Electron affinity, band gap and surface energy for a set of films with (10-10) faces

We ran PBEsol calculations in SIESTA for 9 films with (10-10) faces and report their electron affinity, band gap and surface energy in the following table.

<table>
<tr><th>crystal</th><th>crystal structure</th><th>film</th><th>electron affinity (eV)</th><th>band gap (eV)</th><th>surface energy (J/m²)</th></tr>
<tr><td>InAs(10-10)</td><td>wurtzite</td><td>18.7 Å</td><td>4.392</td><td>0.41</td><td>0.508</td></tr>
<tr><td>InN(10-10)</td><td>wurtzite</td><td>9.3 Å</td><td>4.772</td><td>0.49</td><td>1.342</td></tr>
<tr><td>CdTe(10-10)</td><td>P3_121</td><td>9.1 Å</td><td>4.336</td><td>0.67</td><td>0.457</td></tr>
<tr><td>Pb6SeS5(10-10)</td><td>P-3m1</td><td>7.3 Å</td><td>4.128</td><td>0.85</td><td>0.554</td></tr>
<tr><td>GaAs(10-10)</td><td>wurtzite</td><td>10.3 Å</td><td>3.801</td><td>1.06</td><td>0.614</td></tr>
<tr><td>GaInO3(10-10)</td><td>P6_3/mmc</td><td>5.7 Å</td><td>5.120</td><td>1.21</td><td>0.973</td></tr>
<tr><td>Rb2LiRhCl6(10-10)</td><td>P-3m1</td><td>17.9 Å</td><td>3.421</td><td>1.58</td><td>0.174</td></tr>
<tr><td>MgO(10-10)</td><td>wurtzite</td><td>8.6 Å</td><td>2.363</td><td>2.87</td><td>1.527</td></tr>
<tr><td>LaScO3(10-10)</td><td>P6_3/mmc</td><td>12.9 Å</td><td>2.308</td><td>2.91</td><td>0.789</td></tr>
</table>

As a rule, the band gap tends to be smaller where the electron affinity is larger. Compare GaInO3(10-10) and CdTe(10-10): GaInO3(10-10) has a larger electron affinity, 5.120 eV against 4.336 eV, and still its band gap of 1.21 eV is larger than the 0.67 eV of CdTe(10-10).